**A table of films with (100) faces that contain oxygen with their band gap, surface energy and mean nearest-neighbour distance**

For 8 films with (100) faces that contain oxygen, the table gives the band gap, surface energy and mean nearest-neighbour distance. These are calculated values, obtained with PBE+D3 in CP2K.

| crystal | crystal structure | film | band gap (eV) | surface energy (J/m²) | mean nearest-neighbour distance (Å) |
|---|---|---|---|---|---|
| Bi2SO2(100) | I4/mmm | 5.7 Å | 0.00 | 1.0 | 2.4069 |
| CuBiTeO(100) | P4/nmm | 6.0 Å | 0.00 | 0.7 | 2.3953 |
| LaCuSeO(100) | P4/nmm | 6.1 Å | 1.00 | 1.0 | 2.3495 |
| SnO2(100) | rutile | 9.5 Å | 1.15 | 1.3 | 2.0703 |
| CsO2(100) | I4/mmm | 6.7 Å | 0.00 | 0.3 | 1.9189 |
| Al2O3(100) | C2/m | 5.8 Å | 4.31 | 0.9 | 1.7955 |
| BAsO4(100) | I-4 | 4.5 Å | 2.61 | 1.3 | 1.5039 |
| AlNO4(100) | I-4 | 9.2 Å | 2.74 | -0.6 | 1.4160 |

Of all the crystals in the table, Bi2SO2(100) has the largest mean nearest-neighbour distance, 2.4069 Å, and AlNO4(100) the smallest, 1.4160 Å. As a rule of thumb, a larger band gap goes with a smaller mean nearest-neighbour distance in this table, with some exceptions. LaCuSeO(100) and CsO2(100) go against the tendency. Although the band gap of LaCuSeO(100) is larger (1.00 eV versus 0.00 eV), its mean nearest-neighbour distance is larger than that of CsO2(100) (2.3495 Å versus 1.9189 Å).